The table lists the lattice parameter c and maximum atomic spin moment of 15 crystals of space group P-3c1, calculated with PBE+U in VASP.

| crystal | c (Å) | max. spin moment of an atom (μB) |
|---|---|---|
| CsFeW2O8 | 16.803 | 4.38 |
| SrV2Ge2O8 | 16.121 | 1.88 |
| V2Zn2Hg2O9 | 14.835 | 0.00 |
| Nb2Mn2Cd2O9 | 14.537 | 4.61 |
| Ta2Mn2Co2O9 | 14.536 | 4.61 |
| Nb2Fe2Cu2O9 | 14.423 | 4.22 |
| Fe4W2O9 | 14.406 | 4.23 |
| Ta2Cd2Fe2O9 | 14.290 | 3.76 |
| Ti2V4O9 | 14.232 | 2.52 |
| Mg2Ta2Co2O9 | 14.165 | 2.73 |
| Mn2Co2Sb2O9 | 14.103 | 4.59 |
| V2Zn4O9 | 13.856 | 0.00 |
| Fe2Co2Ru2O9 | 13.827 | 4.22 |
| V2Co4O9 | 13.783 | 2.67 |
| ScMn3In2O9 | 11.505 | 3.84 |

In this set, the maximum atomic spin moment does not follow the lattice parameter c in any clear way. V2Zn4O9 and V2Co4O9 have nearly the same lattice parameter c (13.856 Å and 13.783 Å) but clearly different maximum atomic spin moments (0.00 μB and 2.67 μB).